We calculate the transverse speed of sound, effective electron mass and elastic constant C44 of 15 crystals of three elements with r2SCAN+D4 in the unnamed plane-wave code, and the following table reports the results.

```
crystal           transverse speed of sound (km/s)  electron mass (mₑ)  C44 (GPa)
Rb4Br3Cl (Im-3m)                             1.704                0.34       8.57
K4Br3Cl (Im-3m)                              1.936                0.36       7.13
K3SI (R3)                                    1.592                0.39       8.29
LuGaO3 (R-3)                                 2.908                0.34      76.71
MgHg3S4 (P3m1)                               1.561                0.07      12.99
CaMg2As2 (P-3m1)                             3.480                0.39      44.88
AlGaS3 (R3c)                                 3.618                0.50      38.09
CaMg2Bi2 (P-3m1)                             2.176                0.30      28.02
CaMg2N2 (P-3m1)                              5.297                0.25      98.20
CsS2O6 (R-3m)                                4.375                0.27      82.52
In3AsP2 (I-4m2)                              2.536                0.05      43.31
Li3SI (R3)                                   2.457                0.35      16.89
H4NF (P6_3mc)                                2.165                0.63       4.24
Ag3SI (R3)                                   1.310                0.20       9.14
CaMg2Sb2 (P-3m1)                             2.780                0.31      31.68
```

CaMg2N2 shows the highest transverse speed of sound in the table (5.297 km/s), while Ag3SI shows the lowest (1.310 km/s). The elastic constant C44 and the transverse speed of sound largely move together: where the elastic constant C44 is higher, the transverse speed of sound is usually higher too.

Compare MgHg3S4 with H4NF. The elastic constant C44 of MgHg3S4 is higher (12.99 GPa against 4.24 GPa), while its transverse speed of sound is lower (1.561 km/s against 2.165 km/s). A mean transverse speed of sound of 1.786 km/s characterizes the 3 crystals that contain iodine, compared with 2.878 km/s for the others.